The table lists 15 crystals that contain lead. For each one it gives the effective electron mass, formation energy and density. All values were calculated with rev-vdW-DF2 in VASP.

| crystal | structure | electron mass (mₑ) | formation energy (eV/atom) | density (g/cm³) |
|---|---|---|---|---|
| SnPb2Te2Se | P3m1 | 0.12 | -0.4166 | 7.500 |
| Pb2Bi2Se5 | P-3m1 | 0.14 | -0.4683 | 7.775 |
| Ag2PbPI | P3m1 | 0.15 | -0.1454 | 7.264 |
| ZnPbSe2 | R3m | 0.23 | -0.5095 | 6.529 |
| ZnPbSeS | P6_3mc | 0.29 | -0.5676 | 6.213 |
| Sn3PbO4 | Cm | 0.31 | -1.3066 | 7.159 |
| SnPbO2 | Cm | 0.33 | -1.2758 | 7.982 |
| PbO | Pbcm | 0.33 | -1.2408 | 9.434 |
| Pb8Te2Se3S3 | Pm | 0.37 | -0.5238 | 7.790 |
| LaNbPb2O6 | Pmm2 | 0.41 | -2.3779 | 7.094 |
| SnPbBr4 | C2/m | 0.42 | -1.0718 | 5.119 |
| MgPb3O4 | P4mm | 0.46 | -1.5285 | 7.875 |
| SnPbCl4 | P2/m | 0.53 | -1.1918 | 4.284 |
| Pb3TeO6 | Cmcm | 0.73 | -1.1180 | 6.812 |
| HgPbSe2 | Cm | 0.73 | -0.2225 | 8.124 |

There is no obvious pattern between the effective electron mass and the density in these data. The density ranges from 4.284 g/cm³ for SnPbCl4 up to 9.434 g/cm³ for PbO.